Here we collect calculated values of the Fermi velocity, density of states near the Fermi level, lattice parameter a and density for 17 crystals of space group F-43m that contain tin. Every value comes from PBEsol calculations run in Quantum ESPRESSO.

| crystal | mean Fermi velocity (×10⁵ m/s) | DOS within 0.2 eV of the Fermi level (states/eV per atom) | a (Å) | density (g/cm³) |
|---|---|---|---|---|
| MgCdAuSn | 10.234 | 0.47 | 6.906 | 9.1 |
| MgAgAuSn | 8.856 | 0.31 | 6.710 | 9.8 |
| AgAu2Sn | 9.355 | 0.27 | 6.664 | 13.9 |
| LiMgAuSn | 8.106 | 0.17 | 6.599 | 8.0 |
| MgAgPdSn | 10.854 | 0.26 | 6.534 | 8.5 |
| CuAgAuSn | 11.022 | 0.23 | 6.480 | 11.9 |
| Li2AuSn | 10.629 | 0.25 | 6.435 | 8.2 |
| LiMgPtSn | 9.741 | 0.27 | 6.411 | 8.7 |
| AgPd2Sn | 9.409 | 0.39 | 6.401 | 11.1 |
| Cu2AuSn | 10.856 | 0.24 | 6.302 | 11.7 |
| Cu2AgSn | 11.928 | 0.22 | 6.275 | 9.5 |
| NiCuAgSn | 8.397 | 0.39 | 6.185 | 9.8 |
| Cu2PdSn | 10.540 | 0.31 | 6.154 | 10.0 |
| Ni2AuSn | 6.037 | 0.59 | 6.151 | 12.4 |
| Ni2AgSn | 5.972 | 0.59 | 6.122 | 10.0 |
| NiCuPdSn | 7.105 | 0.49 | 6.096 | 10.2 |
| MnFeCoSn | 1.532 | 0.86 | 5.880 | 9.4 |

There is a tendency, rather than a strict rule, for a higher density of states near the Fermi level to accompany a lower Fermi velocity. The trend does not hold for Cu2PdSn and LiMgAuSn. Although the density of states near the Fermi level of Cu2PdSn is higher (0.31 states/eV per atom against 0.17 states/eV per atom), its Fermi velocity of 10.540 ×10⁵ m/s is higher than the 8.106 ×10⁵ m/s of LiMgAuSn. Of the crystals listed, Cu2AgSn has the highest Fermi velocity (11.928 ×10⁵ m/s) and MnFeCoSn the lowest (1.532 ×10⁵ m/s). The 4 crystals that contain nickel have a mean Fermi velocity of 6.878 ×10⁵ m/s, the others a mean of 9.466 ×10⁵ m/s.